Comparison of Young's modulus, Poisson's ratio and elastic constant C11 across crystals that contain magnesium

For 12 crystals that contain magnesium, we calculated the Young's modulus, Poisson's ratio and elastic constant C11 with CHGNet 0.3.0 in the chgnet package, and the results are collected below.

| crystal | structure | Young's modulus (GPa) | Poisson's ratio | C11 (GPa) |
|---|---|---|---|---|
| MgO | rock salt | 194.7 | 0.244 | 214.60 |
| MgZn2O3 | P3m1 | 83.7 | 0.377 | 172.58 |
| MgVO3 | cubic perovskite | 124.3 | 0.387 | 227.71 |
| Mg2Ge | antifluorite | 42.8 | 0.388 | 87.40 |
| Mg2Cd3S5 | I-4m2 | 32.9 | 0.390 | 56.79 |
| MgCo2O3 | P3m1 | 60.5 | 0.396 | 137.56 |
| Mg3Sc | Cu3Au type | 28.0 | 0.401 | 52.93 |
| YMg | CsCl type | 25.2 | 0.411 | 51.53 |
| MgCuO2 | P3m1 | 51.4 | 0.415 | 147.05 |
| MgCd2O3 | P3m1 | 39.2 | 0.426 | 111.12 |
| LuMg | CsCl type | 23.5 | 0.428 | 55.63 |
| Mg2Cd3Se5 | I-4m2 | 20.6 | 0.429 | 57.83 |

- Broadly speaking, crystals whose Young's modulus is higher mostly have a lower Poisson's ratio.
- One exception is MgCuO2 against Mg2Cd3S5: MgCuO2 has the higher Young's modulus (51.4 GPa against 32.9 GPa), yet its Poisson's ratio is higher, at 0.415 compared with 0.390.
- The Poisson's ratio ranges from 0.244 for MgO up to 0.429 for Mg2Cd3Se5.